What the table holds is the surface energy and mean nearest-neighbour distance of 10 films with (0001) faces that contain oxygen, and every value comes from a PET-MAD-S 1.6 calculation run in UPET.

| crystal | crystal structure | film | surface energy (J/m²) | mean nearest-neighbour distance (Å) |
|---|---|---|---|---|
| SiO2(0001) | P3_221 | 10.9 Å | 2.54 | 1.589 |
| Y2O3(0001) | R-3c | 5.1 Å | 1.55 | 2.110 |
| In2O3(0001) | R-3c | 9.7 Å | 1.39 | 2.077 |
| Ga2O3(0001) | R-3c | 4.5 Å | 1.27 | 1.820 |
| Mo2P2O(0001) | R-3m | 6.2 Å | 1.17 | 2.061 |
| MgGeO3(0001) | R-3 | 9.3 Å | 1.13 | 1.890 |
| SnO2(0001) | P3_121 | 6.3 Å | 0.92 | 1.972 |
| La2O3(0001) | P-3m1 | 5.9 Å | 0.83 | 2.421 |
| GeO2(0001) | P3_221 | 9.6 Å | 0.66 | 1.733 |
| CO2(0001) | P3_221 | 7.7 Å | -0.87 | 1.326 |

Of all the crystals here, La2O3(0001) gives the largest mean nearest-neighbour distance, 2.421 Å, and CO2(0001) the smallest mean nearest-neighbour distance, 1.326 Å. As for surface energy and mean nearest-neighbour distance, I can't see a clear link between them in these numbers.